**Crystals of space group P3m1 that contain phosphorus compared by density and mean nearest-neighbour distance**

For 11 crystals of space group P3m1 that contain phosphorus, the table gives density and mean nearest-neighbour distance as calculated with r2SCAN+D3(BJ) in GPAW 26.7.0. Unlike the other columns, the mean atomic mass comes from the formula, not from the calculations.

```
crystal     density (g/cm³)  mean nearest-neighbour distance (Å)  mean atomic mass (u)
MgSiP2                  2.3                                2.266                  28.6
AlB5P3N3                3.1                                1.730                  18.0
Al3As2P                 3.3                                2.405                  43.6
Al2SbP                  3.5                                2.445                  51.7
InB5PN5                 3.6                                1.698                  22.5
Al3InAs2P2              3.7                                2.430                  50.9
AlGa2P2N                3.9                                2.134                  40.4
MgCdPI                  4.0                                2.556                  73.6
Ga3AsP2                 4.6                                2.374                  57.7
InB2As2P                5.1                                2.100                  52.9
CuBiPCl                 6.6                                2.594                  84.7
```

Of the crystals in the table, CuBiPCl has the largest mean nearest-neighbour distance, 2.594 Å, and InB5PN5 the smallest mean nearest-neighbour distance, 1.698 Å. A tendency is clear: where the mean atomic mass is higher, the mean nearest-neighbour distance is mostly larger too. Against the trend, the mean nearest-neighbour distance of InB2As2P (2.100 Å) is smaller than that of Al3As2P (2.405 Å), even though the mean atomic mass of InB2As2P is higher, 52.9 u against 43.6 u.